Density of states near the Fermi level and Fermi velocity for a set of crystals that contain titanium

The table lists the density of states near the Fermi level and Fermi velocity of 11 crystals that contain titanium, calculated with RPBE in GPAW 26.7.0. All structures had been relaxed with PBEsol prior to these calculations. The mean atomic mass is not a calculated quantity. It follows directly from the chemical formula.

```
crystal   structure  DOS within 0.2 eV of the Fermi level (states/eV per atom)  mean Fermi velocity (×10⁵ m/s)  mean atomic mass (u)
TiMo         P2_1/m                                                        1.1                             3.3                  71.9
TiTaC          P3m1                                                        1.0                             2.7                  80.3
Ti3Al    Cu3Au type                                                        0.9                             2.4                  42.6
TiTaSi2        Pmm2                                                        0.5                             5.0                  71.2
Ti2SiGe        C2/m                                                        0.5                             3.6                  49.1
HfTiSi2        Pmmm                                                        0.5                             4.5                  70.6
HfTiN2       P4/mmm                                                        0.4                             7.6                  63.6
Ti2SnO         Cmmm                                                        0.4                             3.8                  57.6
Ti2GeO         Cmmm                                                        0.3                             3.5                  46.1
TiWC           P3m1                                                        0.3                             2.2                  81.2
HfTiSi2      P4/mmm                                                        0.3                             3.3                  70.6
```

The Fermi velocity ranges from 2.2 ×10⁵ m/s for TiWC to 7.6 ×10⁵ m/s for HfTiN2. No clear relation between Fermi velocity and mean atomic mass is apparent in this set. The 3 crystals that contain hafnium have a mean Fermi velocity of 5.1 ×10⁵ m/s, against 3.3 ×10⁵ m/s for the remainder.